We calculated the density, effective electron mass and volume per atom of 11 crystals that contain silver with r2SCAN as implemented in VASP, and the values are collected in the table. Unlike the other columns, the mean atomic mass was derived from the chemical formula rather than from the calculations.

| crystal | structure | density (g/cm³) | mean atomic mass (u) | electron mass (mₑ) | volume per atom (Å³) |
|---|---|---|---|---|---|
| BaAg2GeSeS3 | Cm | 5.1 | 75 | 0.212 | 24.46 |
| K3NaAg8S6 | Cm | 4.9 | 66 | 0.230 | 22.31 |
| Na6AgAuO2 | Fm-3m | 4.2 | 47 | 0.241 | 18.96 |
| Ag4BrCl3 | P-43m | 4.6 | 77 | 0.302 | 27.62 |
| ScInAg2S4 | I-4 | 4.3 | 63 | 0.390 | 24.39 |
| Rb2YAgCl6 | Fm-3m | 3.2 | 58 | 0.397 | 29.97 |
| AgPO3 | R3m | 4.5 | 37 | 0.457 | 13.73 |
| ScAgO2 | P6_3/mmc | 5.5 | 46 | 0.593 | 13.86 |
| LaScAg2O4 | P2/c | 5.8 | 58 | 0.677 | 16.45 |
| YAgSe2 | P2_12_12_1 | 5.9 | 89 | 0.747 | 24.92 |
| Cu5Ag3O4 | C2 | 6.6 | 59 | 1.384 | 14.77 |

The volume per atom ranged from 13.73 Å³ for AgPO3 to 29.97 Å³ for Rb2YAgCl6. In most cases, a higher mean atomic mass was accompanied by a larger volume per atom. An exception was K3NaAg8S6, whose mean atomic mass of 66 u exceeded the 58 u of Rb2YAgCl6, while its volume per atom of 22.31 Å³ was smaller than the 29.97 Å³ of Rb2YAgCl6.